### Mean nearest-neighbour distance and density of states near the Fermi level for a set of crystals that contain niobium

So far, 9 crystals that contain niobium have been calculated with rev-vdW-DF2 in CP2K 2026.2, and their mean nearest-neighbour distance and density of states near the Fermi level are listed in the table.

| crystal | mean nearest-neighbour distance (Å) | DOS within 0.2 eV of the Fermi level (states/eV per atom) |
|---|---|---|
| NbN (WC type) | 2.24 | 0.119 |
| RbNb2O5 (Cmmm) | 2.12 | 0.217 |
| NbN (NiAs type) | 2.24 | 0.314 |
| TiNbAl6 (C2/m) | 2.71 | 0.329 |
| NbO (Pm-3m) | 2.11 | 0.379 |
| NbAlP2Cl2 (P2/m) | 2.49 | 0.440 |
| NbPt6Mo (P-6m2) | 2.74 | 0.617 |
| TiNbMo2 (Imm2) | 2.72 | 0.843 |
| NbRu (CsCl type) | 2.75 | 1.595 |

Among these crystals, NbRu has the largest mean nearest-neighbour distance (2.75 Å) and NbO the smallest (2.11 Å). In general, the density of states near the Fermi level is higher where the mean nearest-neighbour distance is larger, with some exceptions. Against this trend, NbN (WC type) has a larger mean nearest-neighbour distance than NbO (2.24 Å and 2.11 Å), but its density of states near the Fermi level of 0.119 states/eV per atom is lower than the 0.379 states/eV per atom of NbO.